The table lists 10 sheets that contain tin. For each, the band gap and mean nearest-neighbour distance come from r2SCAN+rVV10 calculations run in the unnamed plane-wave code.

| crystal | form | band gap (eV) | mean nearest-neighbour distance (Å) |
|---|---|---|---|
| SnS2 | 2 layers | 1.899 | 2.5703 |
| ZrTiSnS6 | single layer | 1.057 | 2.4718 |
| Ge2SnSe3S3 | single layer | 0.708 | 2.4929 |
| BaSnO2 | single layer | 1.276 | 2.2246 |
| Ge2Sn2TeSe3 | single layer | 1.191 | 2.6275 |
| Hf3SnSe2S6 | single layer | 0.315 | 2.5675 |
| Ge2Sn2Te3Se | single layer | 1.016 | 2.7120 |
| PbSnS2 | single layer | 1.706 | 2.5975 |
| TiVSnS6 | single layer | 0.000 | 2.3961 |
| GeSnTeSe | single layer | 1.113 | 2.6617 |

The mean nearest-neighbour distance ranges from 2.2246 Å for BaSnO2 to 2.7120 Å for Ge2Sn2Te3Se. Across these crystals, the mean nearest-neighbour distance says little about the band gap.